### Crystals of three elements: mean nearest-neighbour distance and density of states near the Fermi level

We calculated mean nearest-neighbour distance and density of states near the Fermi level for 11 crystals of three elements. The method was rVV10. The program was the unnamed code. The results are listed below. The mean atomic mass follows directly from the formula of each crystal.

```
crystal,mean nearest-neighbour distance (Å),DOS within 0.2 eV of the Fermi level (states/eV per atom),mean atomic mass (u)
Si5GeC4 (P3m1),1.9563,0.2,26.1
Si2GeC2 (R3m),1.9129,0.2,30.6
ZrSi2C3 (P3m1),1.8928,0.3,30.6
AlBAs2 (P-3m1),2.3421,0.4,46.9
WMoS6 (Amm2),2.2516,0.3,59.0
ScVBr6 (P-31m),2.5829,0.7,71.9
Zr3Te2Se4 (P3m1),2.7695,0.2,93.9
TaPtSi2 (Pmn2_1),2.5218,0.5,108.0
TaWSe4 (P-6m2),2.6032,0.5,113.4
VMoI6 (P-31m),2.7904,0.6,113.5
NbMoTe4 (Cm),2.7816,0.6,116.5
```

The mean nearest-neighbour distance ranges from 1.8928 Å for ZrSi2C3 to 2.7904 Å for VMoI6. Crystals with a larger mean nearest-neighbour distance mostly have a higher mean atomic mass as well. Si5GeC4 and ZrSi2C3 run against this tendency. The mean nearest-neighbour distance of Si5GeC4 is larger, at 1.9563 Å against 1.8928 Å. Yet its mean atomic mass is lower, at 26.1 u against 30.6 u. Compare ScVBr6 with TaWSe4. Their mean nearest-neighbour distances nearly match, at 2.5829 Å and 2.6032 Å. Their mean atomic masses do not, at 71.9 u and 113.4 u.